A table of formation energy and volume per atom for crystals that contain nitrogen

The table below lists formation energy and volume per atom for 9 crystals that contain nitrogen. All values were calculated with LDA in the unnamed code.

```
crystal	formation energy (eV/atom)	volume per atom (Å³)
In2IN (P-6m2)	0.02	26.5
Ga5AsP2N2 (R3m)	-0.25	16.4
AlBSbN (P-6m2)	0.22	16.1
Sc6C5N (C2/m)	-0.56	11.9
In3B5N8 (P3m1)	-0.03	11.0
HfWCN (P31m)	-0.81	10.8
Hf3W3C2N4 (P321)	-0.99	10.7
TaWCN (Pmn2_1)	-0.83	10.3
ScAl3Ga2N6 (C2/m)	-1.24	8.9
```

- AlBSbN shows the highest formation energy in the table, at 0.22 eV/atom, while ScAl3Ga2N6 shows the lowest, at -1.24 eV/atom.
- The volume per atom and the formation energy broadly rise together: where the volume per atom is larger, the formation energy is mostly higher.
- Compare In2IN and AlBSbN: the volume per atom is larger for In2IN (26.5 Å³ against 16.1 Å³), while the formation energy of In2IN is lower (0.02 eV/atom against 0.22 eV/atom).
- On average, the formation energy is -0.88 eV/atom for the 3 crystals that contain tungsten and -0.31 eV/atom for the others.
- A similar volume per atom does not mean a similar formation energy: In3B5N8 and HfWCN have 11.0 Å³ and 10.8 Å³, but -0.03 eV/atom and -0.81 eV/atom.